**Calculated change in volume per atom and distance to the site's neighbours of point defects in crystals that contain aluminium**

This table brings together 9 point defects in crystals that contain aluminium and reports their change in volume per atom and distance to the site's neighbours, which we compute with r2SCAN in VASP.

| crystal | crystal structure | defect | change in volume (%) | mean distance to neighbours (Å) |
|---|---|---|---|---|
| Al2PN | R3m | S-doped, cell of 28 atoms | 4.5 | 2.44 |
| AlGaO3 | R32 | 8.33% F | 4.3 | 2.12 |
| AlInAs2 | R3m | 12.5% Sn | 3.0 | 2.67 |
| AlPd | CsCl type | Pb-doped, cell of 32 atoms | 2.8 | 2.81 |
| VAlFe2 | Immm | 25% Zn, +2% biaxial strain in the (110) plane | 2.3 | 2.53 |
| Al | hcp | 3.12% In | 2.2 | 2.91 |
| NbAl10W | P312 | 2.5% Cd | 1.0 | 2.87 |
| AlP | zinc blende | S-doped, cell of 54 atoms | -0.4 | 2.44 |
| TiNbAlC | P-6m2 | 12.5% N | -0.5 | 2.14 |

In this set, the change in volume per atom does not follow the distance to the site's neighbours in any recognizable way.